## Computed values of maximum atomic spin moment, defect formation energy and maximum gap near the Fermi level for point defects in crystals that contain aluminium

The table below lists the maximum atomic spin moment, defect formation energy and maximum gap near the Fermi level of 8 point defects in crystals that contain aluminium, as I calculated them with r2SCAN in the unnamed code.

| crystal | crystal structure | defect | max. spin moment of an atom (μB) | defect formation energy (eV) | max. gap near the Fermi level (eV) |
|---|---|---|---|---|---|
| Al2S3 | Cc | Al vacancy (site 2 of 2), cell of 29 atoms | 0.22 | 2.485 | 2.6 |
| AlIn2Cu3O6 | C2/m | In vacancy, cell of 35 atoms | 0.29 | 5.144 | 1.2 |
| ZnAlInO4 | R3m | Zn vacancy, cell of 48 atoms | 0.33 | 6.748 | 2.4 |
| Sc2AlGaO6 | Cm | Sc vacancy (6-fold site), cell of 29 atoms | 0.73 | 12.196 | 3.3 |
| CrAl3Cd2S8 | R-3m | S vacancy (next to 3 Al and 1 Cd), cell of 27 atoms | 2.79 | 3.359 | 0.8 |
| Na7Al3O8 | P-1 | Al vacancy (site 3 of 3), cell of 35 atoms | 0.83 | 12.177 | 2.0 |
| AlGaO3 | R3c | Al vacancy, cell of 39 atoms | 0.53 | 12.984 | 3.9 |
| Ba2TaAlO6 | P4/mmm | Ta vacancy, cell of 39 atoms | 0.56 | 16.212 | 3.1 |

The maximum gap near the Fermi level tends to grow with the defect formation energy, with some exceptions. One deviation concerns the In vacancy in AlIn2Cu3O6 and the Al vacancy in Al2S3: with 5.144 eV against 2.485 eV, the In vacancy in AlIn2Cu3O6 has the higher defect formation energy, yet its maximum gap near the Fermi level, 1.2 eV, is smaller than the 2.6 eV of the Al vacancy in Al2S3. The defect formation energy of the Ta vacancy in Ba2TaAlO6, 16.212 eV, is the highest in the table, and that of the Al vacancy in Al2S3, 2.485 eV, is the lowest. With a defect formation energy of 12.196 eV for the Sc vacancy in Sc2AlGaO6 and 12.177 eV for the Al vacancy in Na7Al3O8, the two are close in defect formation energy. Their maximum gap near the Fermi level, however, is 3.3 eV and 2.0 eV. The defects are neutral, and their energies are for atoms exchanged with the pure elements.